Calculations with PBE+U, run in VASP 6.6.1, supplied the volume per atom and formation energy of the 8 crystals that contain lanthanum collected in the table below. The mean atomic mass does not come from the calculations at all but simply from the composition in the formula.

| crystal | volume per atom (Å³) | formation energy (eV/atom) | mean atomic mass (u) |
|---|---|---|---|
| La2MnO4 (P4_2/ncm) | 15.0 | -3.237 | 56.68 |
| La3NiO6 (Cmc2_1) | 15.9 | -3.149 | 57.14 |
| LiLaVO4 (P4/nmm) | 12.6 | -2.937 | 37.26 |
| Sr2LaCr2O7 (I4mm) | 12.9 | -2.923 | 44.18 |
| Ba3LaCr2O8 (Amm2) | 14.8 | -2.915 | 55.92 |
| CsLaV2O7 (P4/mmm) | 14.3 | -2.754 | 44.15 |
| Sr2LaNi3O7 (Pmm2) | 13.6 | -2.222 | 46.32 |
| Sr2LaNi4O8 (Amm2) | 13.8 | -2.054 | 45.13 |

Broadly speaking, a higher mean atomic mass goes hand in hand with a larger volume per atom in this table. Sr2LaNi3O7 and CsLaV2O7 go against the tendency: Sr2LaNi3O7 has the higher mean atomic mass of the two (46.32 u against 44.15 u), while its volume per atom is smaller (13.6 Å³ against 14.3 Å³). A mean volume per atom of 13.4 Å³ for the 3 crystals that contain strontium stands against 14.5 Å³ for all the others.